Point defects in crystals that contain antimony: maximum atomic spin moment and density of states near the Fermi level

Below are the maximum atomic spin moment and density of states near the Fermi level of 8 point defects in crystals that contain antimony. They were calculated with the unnamed code, using r2SCAN. These calculations started from structures that had already been relaxed with PBEsol.

| crystal | crystal structure | defect | max. spin moment of an atom (μB) | DOS within 0.4 eV of the Fermi level (states/eV per atom) |
|---|---|---|---|---|
| GdSb | rock salt | Pb-doped, cell of 32 atoms | 7.041 | 0.19 |
| Mn2NiAuSb2 | R3m | Au-on-Ni antisite, cell of 24 atoms | 4.196 | 0.19 |
| MnCuSb | I-4m2 | Mn-on-Sb antisite, cell of 24 atoms | 4.119 | 0.29 |
| MnSb | NiAs type | Ni-doped, cell of 32 atoms | 3.463 | 0.45 |
| In2Ni6BiSb | Pmm2 | 8.33% Mn | 3.196 | 0.55 |
| MnCoSb6 | C2/m | Co-on-Mn antisite, cell of 32 atoms | 2.724 | 0.27 |
| Co3Ag3Sb2 | P4mm | 25% Sn | 2.036 | 0.54 |
| FeSb3 | Im-3 | Bi-doped, cell of 32 atoms | 1.240 | 0.47 |

The 4 crystals that contain manganese had a mean density of states near the Fermi level of 0.30 states/eV per atom, the others one of 0.44 states/eV per atom. A higher density of states near the Fermi level generally went together with a smaller maximum atomic spin moment. One exception was Ni-doped MnSb: its density of states near the Fermi level was higher than that of the Co-on-Mn antisite in MnCoSb6 (0.45 states/eV per atom against 0.27 states/eV per atom), yet its maximum atomic spin moment was larger (3.463 μB against 2.724 μB).